With PBE in VASP, the density, band gap, formation energy and mean nearest-neighbour distance were calculated for 13 crystals that contain lead. The table collects the results.

```
crystal,structure,density (g/cm³),band gap (eV),formation energy (eV/atom),mean nearest-neighbour distance (Å)
Sr2MgNb2PbO9,P-3m1,6.2,2.9,-2.68,2.148
BaTi2PbO6,Amm2,6.7,2.5,-2.71,2.026
ScNbPb2O6,Pmm2,7.5,2.4,-2.31,2.044
Cs2GePbI6,P4/mmm,4.5,0.9,-1.02,3.302
SnPbO3,P4mm,8.7,0.9,-1.37,2.162
Zn4PbSe5,I4/mmm,6.6,0.0,-0.35,2.627
TiMoPb2O6,P4/mmm,8.6,0.0,-1.96,2.135
Mn2GaAg4Pb,R-3m,9.2,0.0,0.19,2.763
AlAu2PbO4,P-6m2,10.1,0.0,-1.06,2.078
Ni2CuPb,P3m1,11.2,0.0,0.19,2.611
Si8Ge6SnPb5,Pm,5.5,0.0,0.29,2.534
CuPb2S3,P-6,5.4,0.0,-0.16,2.424
Mn2Pb2AsP,P4mm,8.3,0.0,-0.10,2.656
```

As a tendency, formation energy and mean nearest-neighbour distance rise together. Entries with a higher formation energy generally show a larger mean nearest-neighbour distance. Not every pair follows this. Si8Ge6SnPb5 has a higher formation energy than Cs2GePbI6, 0.29 eV/atom against −1.02 eV/atom, yet its mean nearest-neighbour distance is smaller: 2.534 Å against 3.302 Å. The largest mean nearest-neighbour distance in the table belongs to Cs2GePbI6, at 3.302 Å, and the smallest to BaTi2PbO6, at 2.026 Å.

Measured band gaps are usually larger than those calculated with PBE. With PBE, calculated volumes tend to be slightly too large, so densities come out slightly too low.